## A look at crystals that contain strontium through their maximum atomic spin moments

For 21 crystals that contain strontium, we calculated the maximum atomic spin moments with r2SCAN, using VASP 6.6.1. The results are collected in the table that follows. These calculations start from structures that had already been relaxed, using PBE+U rather than the method applied here. Unlike the other columns, the mean atomic mass requires no calculation of the crystal. The formula alone fixes it.

| crystal | structure | max. spin moment of an atom (μB) | mean atomic mass (u) |
|---|---|---|---|
| Sr4Ti2MnO10 | I4/mmm | 2.8 | 38.89 |
| SrFe2C2O7 | C2 | 3.5 | 27.94 |
| SrV4O8 | C2/m | 1.7 | 32.26 |
| BaSr2Cr6O12 | P-6 | 2.9 | 38.88 |
| SrMn2O4 | Pnma | 3.9 | 37.36 |
| Sr3MnRu2O9 | P6_3mc | 4.0 | 44.26 |
| Sr2CoBi2O6 | Cmmm | 2.4 | 68.01 |
| SrCo2Sn2O8 | P1 | 3.0 | 43.92 |
| CsSrCoO3 | Cmce | 2.8 | 54.58 |
| SrFe2SiO6 | C2 | 4.1 | 32.34 |
| SrFeF4 | Cmc2_1 | 3.7 | 36.58 |
| BaSr2MnF10 | Cmcm | 3.0 | 39.82 |
| Sr3FeSi5O14 | P1 | 3.7 | 29.70 |
| Ba2Sr2Mn3F14 | P-62m | 4.6 | 41.94 |
| Sr4MnOsO8 | Cmmm | 3.7 | 51.69 |
| Sr2MnTl2O6 | I4/mmm | 3.6 | 66.81 |
| SrCrSi3O9 | Cc | 2.1 | 26.28 |
| Sr3VRhO6 | R-3c | 1.9 | 46.61 |
| Sr2YFe3O8 | P4/mmm | 3.9 | 39.98 |
| Sr3NiO4F | I4/mcm | 1.9 | 44.95 |
| Sr6Nb2MnO12 | C2/m | 4.4 | 45.64 |

The maximum atomic spin moment does not appear to follow the mean atomic mass in any clear way for this set of crystals. No crystal here exceeds Ba2Sr2Mn3F14 in maximum atomic spin moment, which reaches 4.6 μB, and none falls below SrV4O8, at 1.7 μB. Sr2CoBi2O6 and Sr2MnTl2O6 are a near match in mean atomic mass (68.01 u and 66.81 u) but not in maximum atomic spin moment, which is 2.4 μB for Sr2CoBi2O6 and 3.6 μB for Sr2MnTl2O6.